For 16 point defects in crystals that contain carbon, the outward shift of the neighbours, maximum shift of a host atom and defect formation energy come from calculations with PET-MAD-S 1.6 in UPET 0.3.1. The table collects them.

```
crystal	crystal structure	defect	mean outward shift of neighbours (Å)	max. shift of a host atom (Å)	defect formation energy (eV)
ZrTaC2	R-3m	Ta vacancy, cell of 27 atoms	0.10	0.1	6.4
TaNbC2	P-3m1	Ta vacancy, cell of 31 atoms	0.07	0.4	5.4
Hf2TiCN2	P-3m1	Hf vacancy, cell of 23 atoms	0.07	0.1	5.3
ZrTaAlC	P-3m1	Zr vacancy, cell of 31 atoms	0.11	0.1	5.0
Si6GeSnC6	R3m	C vacancy (site 5 of 6), cell of 41 atoms	0.14	0.4	3.4
Zr8CN7	C2/m	Zr vacancy (site 4 of 4), cell of 31 atoms	0.10	0.1	3.1
HfTaC2	P-6m2	C vacancy (next to 2 Hf and 3 Ta), cell of 31 atoms	0.03	0.0	2.7
ZrHf7C4N4	Fmm2	C vacancy (site 1 of 2), cell of 31 atoms	0.05	0.1	2.3
Hf2TaC3	P-3m1	C vacancy (next to 3 Hf and 3 Ta), cell of 23 atoms	0.06	0.1	1.5
W2C	P-31m	C vacancy (site 2 of 2), cell of 26 atoms	-0.06	0.1	0.6
Ti2NbAlC2	P3m1	Nb-on-Ti antisite (site 4 of 4), cell of 48 atoms	0.02	0.0	0.6
NbW2Mo2C5	P3m1	W-on-Nb antisite, cell of 40 atoms	-0.04	0.0	0.4
Si2GeC	Pmm2	C-on-Si antisite (next to 2 Ge and 2 Si), cell of 32 atoms	-0.29	0.3	0.2
TiTaC	P3m1	Ti-on-Ta antisite, cell of 27 atoms	0.00	0.0	-0.1
HfTi2CN2	I4/mmm	Hf-on-Ti antisite, cell of 30 atoms	0.03	0.1	-0.1
Si2Ge5C	P3m1	C vacancy, cell of 31 atoms	-1.01	1.0	-0.4
```

The defect formation energy and the outward shift of the neighbours tend to rise together. A higher defect formation energy usually comes with a larger outward shift of the neighbours. An exception to the trend: the C vacancy in W2C has a higher defect formation energy than the Hf-on-Ti antisite in HfTi2CN2 (0.6 eV against -0.1 eV), but a smaller outward shift of the neighbours (-0.06 Å against 0.03 Å). The largest outward shift of the neighbours belongs to the C vacancy in Si6GeSnC6, at 0.14 Å. The smallest belongs to the C vacancy in Si2Ge5C, at -1.01 Å.